### Table: maximum zone-centre phonon frequency without LO shift, band gap and volume per atom for crystals that contain bromine

For 11 crystals that contain bromine I calculated the maximum zone-centre phonon frequency without LO shift, band gap and volume per atom with PBEsol, using VASP, and the following table sets out the results.

\begin{tabular}{lrrr}
\hline
crystal & max. phonon at Γ, no LO shift (cm⁻¹) & band gap (eV) & volume per atom (Å³) \\
\hline
Cs2TiBr3Cl3 (R3m) & 318.4 & 1.62 & 31.52 \\
CsBrF6 (R-3) & 551.3 & 4.03 & 18.06 \\
CaCdAsBr (P-6m2) & 226.8 & 0.00 & 29.90 \\
Li6Br3N (Fm-3m) & 643.9 & 2.19 & 17.51 \\
K3LaBr6 (Fm-3m) & 185.0 & 3.77 & 41.93 \\
Cs2SeBr6 (Fm-3m) & 218.3 & 1.73 & 33.81 \\
NaMgHBr2 (P2/m) & 1516.8 & 3.50 & 20.78 \\
Cs3BrCl2 (Immm) & 114.3 & 4.47 & 42.92 \\
Tl3IBr2 (P-6m2) & 108.6 & 1.61 & 36.85 \\
Rb2TeBr6 (Fm-3m) & 197.2 & 1.81 & 34.16 \\
Au3BrCl2 (I4/mmm) & 199.0 & 0.00 & 21.41 \\
\hline
\end{tabular}

As a rough rule, the higher the maximum zone-centre phonon frequency without LO shift, the smaller the volume per atom, with some exceptions. I would point to Cs2TiBr3Cl3 and Au3BrCl2 as a case that goes against this. Although Cs2TiBr3Cl3 has the higher maximum zone-centre phonon frequency without LO shift (318.4 cm⁻¹, compared with 199.0 cm⁻¹), its volume per atom (31.52 Å³) is larger than that of Au3BrCl2 (21.41 Å³). Rb2TeBr6 and Au3BrCl2 have nearly the same maximum zone-centre phonon frequency without LO shift (197.2 cm⁻¹ and 199.0 cm⁻¹), but their volume per atom differs clearly: 34.16 Å³ against 21.41 Å³.